For 7 crystals of three elements, we calculated the bulk modulus and longitudinal speed of sound. The calculations used PBEsol and were carried out in VASP.

| crystal | structure | bulk modulus (GPa) | longitudinal speed of sound (km/s) |
|---|---|---|---|
| SnSiO4 | P-42_1m | 229.07 | 8.26 |
| Mg3CuO4 | Pm-3m | 172.25 | 8.39 |
| ScAl2Ni3 | P-3m1 | 149.30 | 6.32 |
| HfTiSi | P6_3/mmc | 148.75 | 5.50 |
| Mg2HgO3 | I4/mmm | 144.17 | 5.44 |
| Si3Sn2C | P321 | 91.73 | 5.94 |
| SnSiO4 | C222_1 | 9.54 | 2.92 |

Look down the table, and a pattern appears. A higher longitudinal speed of sound generally goes with a higher bulk modulus. The tendency does not hold for Mg3CuO4 and SnSiO4 (P-42_1m). Of the two, Mg3CuO4 has the higher longitudinal speed of sound, at 8.39 km/s compared with 8.26 km/s. But its bulk modulus of 172.25 GPa is lower than the 229.07 GPa of SnSiO4 (P-42_1m). At the top of the bulk modulus scale sits SnSiO4 (P-42_1m), with 229.07 GPa. At the bottom sits SnSiO4 (C222_1), with 9.54 GPa.